### Crystals of two elements: elastic constant C44, Poisson's ratio and estimated Vickers hardness

For 14 crystals of two elements, elastic constant C44, Poisson's ratio and estimated Vickers hardness were computed at the r2SCAN+rVV10 level with VASP, as listed below.

| crystal | C44 (GPa) | Poisson's ratio | estimated Vickers hardness (GPa) |
|---|---|---|---|
| InSb (wurtzite) | 17.29 | 0.292 | 3.30 |
| InAs (wurtzite) | 22.89 | 0.296 | 4.25 |
| AlSb (zinc blende) | 40.95 | 0.265 | 4.83 |
| InP (wurtzite) | 27.79 | 0.294 | 5.09 |
| InP (zinc blende) | 45.79 | 0.294 | 5.11 |
| InN (zinc blende) | 82.68 | 0.334 | 8.03 |
| InN (wurtzite) | 49.79 | 0.327 | 8.40 |
| SiGe7 (P-43m) | 70.07 | 0.208 | 8.67 |
| Si7Sn (I-42m) | 72.59 | 0.225 | 9.11 |
| Si5Ge3 (P-43m) | 77.14 | 0.215 | 9.63 |
| GaN (zinc blende) | 135.38 | 0.284 | 14.81 |
| Si5C3 (P-43m) | 162.42 | 0.190 | 20.11 |
| BP (zinc blende) | 200.10 | 0.120 | 26.52 |
| SiC (zinc blende) | 263.67 | 0.157 | 30.83 |

Of all entries, SiC reaches the highest estimated Vickers hardness (30.83 GPa), while InSb has the lowest (3.30 GPa). A higher elastic constant C44 tends to go with a higher estimated Vickers hardness in this set. Counterexample: InN (zinc blende), elastic constant C44 82.68 GPa, estimated Vickers hardness 8.03 GPa, against SiGe7, elastic constant C44 70.07 GPa, estimated Vickers hardness 8.67 GPa. The elastic constant C44 is higher for InN (zinc blende), the estimated Vickers hardness lower. 6 entries contain indium. Their estimated Vickers hardness averages 5.70 GPa, compared with 15.56 GPa for the others.